# Band gaps of crystals that contain oxygen

The table holds calculated band gaps of 13 crystals that contain oxygen. Method: PBEsol. Program: CP2K. The structures used here come from a relaxation with r2SCAN. That step came first. The mean atomic mass follows directly from the formula. It was not calculated.

```
crystal            band gap (eV)  mean atomic mass (u)
Ba2IrO4 (I4/mmm)           0.000                 75.84
Hf3SnO8 (Cmmm)             2.188                 65.18
ZrHf3O8 (I-42m)            4.499                 62.89
HfTi2TaO8 (Pm)             0.000                 48.60
Al2SnPbO6 (I-42m)          0.280                 47.59
SrNi2O3 (Cmmm)             0.000                 42.17
Zr2SiGeO8 (P2/m)           1.373                 34.26
Li2TiWO6 (P4/mmm)          0.294                 34.16
KSrCO3F (P-6m2)            4.085                 29.39
ZrSi3O8 (P3m1)             4.571                 25.29
Si3GeO8 (P2)               4.262                 23.74
SiO2 (P4_12_12)            6.289                 20.03
LiBO2 (P2_1/c)             5.574                 12.44
```

Of the crystals in the table, 4 contain silicon. Mean band gap of this group: 4.124 eV. Mean band gap of the others: 1.880 eV. Where the mean atomic mass is higher, the band gap is mostly smaller. ZrHf3O8 and Li2TiWO6 break the trend. The mean atomic mass is higher for ZrHf3O8 (62.89 u) than for Li2TiWO6 (34.16 u). The band gap is larger for ZrHf3O8 (4.499 eV) than for Li2TiWO6 (0.294 eV). With PBEsol, calculated band gaps are usually too small compared with measurement.